Results for crystals of space group Cm: densities of states near the Fermi level

The table lists the densities of states near the Fermi level of 8 crystals of space group Cm, calculated with PBE+rVV10L in VASP. Structural relaxation had been done separately, with PBEsol. Unlike the other columns, the mean atomic mass was fixed by the formula alone.

| crystal | DOS within 0.2 eV of the Fermi level (states/eV per atom) | mean atomic mass (u) |
|---|---|---|
| Ir4SiGe3 | 0.28 | 126.86 |
| Ta2W3CN4 | 0.35 | 98.15 |
| Ta2Nb3CN4 | 0.32 | 70.87 |
| Co4SiGe3 | 0.52 | 60.21 |
| Ni4SiGe3 | 0.36 | 60.09 |
| Ta2V3CN4 | 0.46 | 58.28 |
| Ti3Ta2CN4 | 0.58 | 57.35 |
| Ti4SiGe3 | 0.83 | 54.68 |

For density of states near the Fermi level, the extremes were Ti4SiGe3 at 0.83 states/eV per atom and Ir4SiGe3 at 0.28 states/eV per atom. Where the mean atomic mass was higher, the density of states near the Fermi level was usually lower. One exception was Ta2W3CN4: its mean atomic mass was higher than that of Ta2Nb3CN4 (98.15 u against 70.87 u), yet its density of states near the Fermi level was higher (0.35 states/eV per atom against 0.32 states/eV per atom).